### Band gaps of crystals of space group R3 that contain germanium

The table lists band gaps for 15 crystals of space group R3 that contain germanium, calculated with r2SCAN in GPAW. All structures had been relaxed with PBEsol before these calculations. Mean atomic masses follow from the chemical formulas and are not results of the calculations.

| crystal | mean atomic mass (u) | band gap (eV) |
|---|---|---|
| Ni3PtGe4 | 82.7 | 0.000 |
| Co3NiGe4 | 65.8 | 0.000 |
| Nb3V3GaGe | 71.7 | 0.000 |
| Co4Si3Ge | 49.1 | 0.000 |
| Co3IrSi3Ge | 65.7 | 0.000 |
| Ti3V3GaGe | 54.8 | 0.000 |
| Ta3V3GaGe | 104.8 | 0.000 |
| Ru4SiGe3 | 81.3 | 0.200 |
| Sr3Ga3SiGe2H3 | 54.0 | 0.718 |
| MgTi2GeO6 | 28.9 | 1.735 |
| Nb2GeO6 | 39.4 | 2.298 |
| MgZnGeSnO6 | 37.7 | 3.058 |
| MgZnGe2O6 | 33.1 | 3.655 |
| Si3Ge3N8 | 29.6 | 3.668 |
| HfZn2GeO6 | 47.8 | 3.775 |

- Averaged over the 3 crystals that contain zinc, the band gap is 3.496 eV. For the rest it is 0.718 eV.
- Where the band gap is larger, the mean atomic mass is mostly lower.
- The trend does not hold for HfZn2GeO6 and MgTi2GeO6. With 3.775 eV against 1.735 eV, the band gap of HfZn2GeO6 is larger, while its mean atomic mass, 47.8 u against 28.9 u, is higher.
- Ru4SiGe3 is a further exception: its band gap is larger than that of Co4Si3Ge (0.200 eV against 0.000 eV), yet its mean atomic mass is higher (81.3 u against 49.1 u).